The following table contains band gap and volume per atom for 9 crystals that contain lutetium. The values were calculated with the unnamed plane-wave code at the HISS level. Unlike the other values, the mean atomic mass follows from the chemical formula.

| crystal | band gap (eV) | volume per atom (Å³) | mean atomic mass (u) |
|---|---|---|---|
| Lu2NiO4 (I4/mmm) | 3.73 | 11.47 | 68 |
| LuVO4 (I4_1/amd) | 5.39 | 12.66 | 48 |
| LuGaO3 (R-3c) | 6.89 | 10.60 | 59 |
| Lu3N2 (R-3m) | 0.00 | 16.72 | 111 |
| Lu3Sb2S (P-3m1) | 0.00 | 25.11 | 133 |
| Lu2TaN3O (Immm) | 1.77 | 13.04 | 84 |
| LuScV2O8 (I-4m2) | 5.21 | 12.10 | 37 |
| LuTe (WC type) | 0.00 | 27.77 | 151 |
| Lu2C (R-3m) | 0.00 | 20.89 | 121 |

Among the crystals listed, LuTe has the largest volume per atom, at 27.77 Å³, and LuGaO3 the smallest, at 10.60 Å³. Crystals with a larger band gap tend to have a smaller volume per atom.

Against this trend, the volume per atom of LuVO4 (12.66 Å³) is larger than that of Lu2NiO4 (11.47 Å³), even though the band gap of LuVO4 (5.39 eV) is larger than that of Lu2NiO4 (3.73 eV). The 5 crystals that contain oxygen have a mean volume per atom of 11.97 Å³, the others one of 22.62 Å³.